Listed below are 6 sheets that contain tellurium with their work function, mean nearest-neighbour distance and layer spacing, all calculated in VASP 6.6.1 with r2SCAN+rVV10.

```
crystal     work function (eV)  mean nearest-neighbour distance (Å)  layer spacing (Å)
In2GeTe4                   5.3                                2.905             13.604
ZrHfTe2S2                  5.1                                2.653              6.523
ZrMoTe2Se2                 5.0                                2.664              7.221
PtTe                       4.8                                2.603              6.770
Ti2Te2C                    4.6                                2.380              6.616
HfTaTe4                    4.6                                2.822              6.842
```

The layer spacing ranges from 6.523 Å for ZrHfTe2S2 to 13.604 Å for In2GeTe4. The layer spacing and the mean nearest-neighbour distance mostly rise together across the table. ZrMoTe2Se2 has a larger layer spacing than HfTaTe4 (7.221 Å against 6.842 Å). Its mean nearest-neighbour distance, at 2.664 Å, is nevertheless smaller than the 2.822 Å of HfTaTe4.